Here we turn to 10 hydrogen interstitials. Their defect formation energy and maximum shift of a host atom, as calculated with LDA in CP2K, are listed in the table that follows.

| crystal | crystal structure | defect | defect formation energy (eV) | max. shift of a host atom (Å) |
|---|---|---|---|---|
| GaN | zinc blende | H interstitial, cell of 33 atoms | 2.7 | 0.22 |
| Ge | diamond | H interstitial, cell of 33 atoms | 1.4 | 0.44 |
| In6As5P | P3m1 | H interstitial, cell of 37 atoms | 1.1 | 0.47 |
| Si2Ge3Sn | P3m1 | H interstitial, cell of 49 atoms | 0.9 | 0.68 |
| Sb2Te3 | R-3m | H interstitial, cell of 36 atoms | 0.8 | 0.21 |
| Ti2Se3S | P3m1 | H interstitial, cell of 25 atoms | 0.4 | 0.08 |
| Al3Ga2 | Immm | H interstitial, cell of 36 atoms | 0.3 | 0.18 |
| ZrTe2 | CdI2 type | H interstitial, cell of 28 atoms | 0.2 | 0.29 |
| SnSeS | I4_1md | H interstitial, cell of 25 atoms | 0.0 | 0.17 |
| Ti5Ge3 | P6_3/mcm | H interstitial, cell of 33 atoms | -0.9 | 0.01 |

The defect formation energy is highest for the H interstitial in GaN, where it reaches 2.7 eV, and lowest for the H interstitial in Ti5Ge3, where it comes to -0.9 eV. We can see a general tendency here: where the maximum shift of a host atom is larger, the defect formation energy is mostly higher as well. Looking closely, the H interstitial in Si2Ge3Sn and the H interstitial in GaN do not fit the pattern. The maximum shift of a host atom is 0.68 Å for the H interstitial in Si2Ge3Sn and 0.22 Å for the H interstitial in GaN, while the defect formation energy is 0.9 eV for the H interstitial in Si2Ge3Sn and 2.7 eV for the H interstitial in GaN, so the defect formation energy of the H interstitial in Si2Ge3Sn is lower. Here the defects are neutral, and any atoms added or removed are exchanged with the pure elements when computing their energies.